### Films with (001) faces: work function and density of states near the Fermi level

The table lists the work function and density of states near the Fermi level of 11 films with (001) faces, calculated with PW91 in VASP 6.6.1. The crystal structures were relaxed beforehand with PBEsol.

```
crystal	crystal structure	film	work function (eV)	DOS within 0.2 eV of the Fermi level (states/eV per atom)
HfTaC2(001)	–	9 Å, Hf at the surface	3.349	0.26
TaC(001)	–	9 Å, Ta at the surface	3.540	0.31
W3Mo2(001)	C2/m	5.0 Å	3.868	0.99
HfSi(001)	Pnma	7.8 Å	4.059	0.78
Ta2WSi6(001)	C222	19.6 Å	4.063	0.49
ZnBeHg2(001)	P2_1	6.3 Å	4.254	0.47
W(001)	bcc	9.5 Å	4.259	0.94
NbIrSi(001)	Pnma	10.9 Å	4.318	0.70
TiNbCu2(001)	P2/m	8.8 Å	4.456	1.17
WSi2(001)	I4/mmm	3.9 Å	4.527	1.13
AuPt3(001)	C2/c	9.1 Å	5.635	1.27
```

Where the density of states near the Fermi level is higher, the work function is mostly larger as well. Against this, W3Mo2(001) has a higher density of states near the Fermi level than ZnBeHg2(001) (0.99 states/eV per atom against 0.47 states/eV per atom) but a smaller work function (3.868 eV against 4.254 eV). AuPt3(001) has the largest work function in the table (5.635 eV), HfTaC2(001) the smallest work function (3.349 eV). Of the crystals, 3 contain tantalum. Their mean work function is 3.651 eV, against 4.422 eV for the rest.